# Crystals with the spinel structure that contain sulfur: volume per atom, density and formation energy

The table lists volume per atom, density and formation energy for 6 crystals with the spinel structure that contain sulfur, all calculated with MACE-MPA-0 in MACE 0.3.16.

| crystal | volume per atom (Å³) | density (g/cm³) | formation energy (eV/atom) |
|---|---|---|---|
| ZnCo2S4 | 16.041 | 4.606 | −0.496 |
| CuRh2S4 | 17.288 | 5.456 | −0.450 |
| In2NiS4 | 20.734 | 4.766 | −0.392 |
| Lu2ZnS4 | 22.707 | 5.678 | −1.696 |
| Lu2CdS4 | 24.679 | 5.677 | −1.688 |
| Lu2HgS4 | 25.027 | 6.434 | −1.526 |

Lu2HgS4 shows the largest volume per atom here (25.027 Å³), ZnCo2S4 the smallest (16.041 Å³). A tendency is clear: where the density is higher, the volume per atom is mostly larger too. CuRh2S4 runs against this: its density is higher than that of In2NiS4 (5.456 g/cm³ against 4.766 g/cm³), yet its volume per atom, 17.288 Å³, is smaller than the 20.734 Å³ of In2NiS4. Recall that density equals mean atomic mass over volume per atom. For masses in u and volumes in Å³, the factor 1.6605 converts the quotient to g/cm³. Taking the 3 crystals that contain lutetium as one group, their mean volume per atom is 24.138 Å³, against 18.021 Å³ for the rest. Step by step down the group, the volume per atom goes up: Lu2ZnS4 22.707 Å³, Lu2CdS4 24.679 Å³, Lu2HgS4 25.027 Å³.